Maximum atomic spin moment and maximum gap near the Fermi level for a set of point defects in crystals that contain oxygen

Calculated with r2SCAN in GPAW 26.7.0, the maximum atomic spin moment and maximum gap near the Fermi level of 9 point defects in crystals that contain oxygen are collected in the table below.

```json
[
  {"crystal": "TiGeO4", "crystal structure": "I4_1/a", "defect": "Nb-doped, cell of 24 atoms", "max. spin moment of an atom (μB)": 0.36, "max. gap near the Fermi level (eV)": 2.9},
  {"crystal": "Rb2Sn2O3", "crystal structure": "R-3m", "defect": "25% Bi", "max. spin moment of an atom (μB)": 0.12, "max. gap near the Fermi level (eV)": 0.7},
  {"crystal": "ZrHf3O8", "crystal structure": "Amm2", "defect": "Hf vacancy (site 1 of 2), cell of 23 atoms", "max. spin moment of an atom (μB)": 0.49, "max. gap near the Fermi level (eV)": 2.7},
  {"crystal": "Na3ClO", "crystal structure": "Pm-3m", "defect": "Se-doped, cell of 40 atoms", "max. spin moment of an atom (μB)": 0.10, "max. gap near the Fermi level (eV)": 2.7},
  {"crystal": "Ta3VO10", "crystal structure": "Amm2", "defect": "10% N", "max. spin moment of an atom (μB)": 0.29, "max. gap near the Fermi level (eV)": 1.2},
  {"crystal": "Nb2O5", "crystal structure": "C2/m", "defect": "12.5% Ru", "max. spin moment of an atom (μB)": 1.86, "max. gap near the Fermi level (eV)": 0.9},
  {"crystal": "MgZnO2", "crystal structure": "P-6m2", "defect": "6.25% N", "max. spin moment of an atom (μB)": 0.19, "max. gap near the Fermi level (eV)": 1.0},
  {"crystal": "LaYO3", "crystal structure": "P2/m", "defect": "La vacancy, cell of 29 atoms", "max. spin moment of an atom (μB)": 0.29, "max. gap near the Fermi level (eV)": 3.1},
  {"crystal": "TaPO5", "crystal structure": "C2/c", "defect": "Sn-doped, cell of 28 atoms", "max. spin moment of an atom (μB)": 0.50, "max. gap near the Fermi level (eV)": 2.8}
]
```

Maximum gap near the Fermi level ranges from 0.7 eV for Rb2Sn2O3 with 25% Bi up to 3.1 eV for the La vacancy in LaYO3. Across these crystals, maximum atomic spin moment shows no clear dependence on maximum gap near the Fermi level.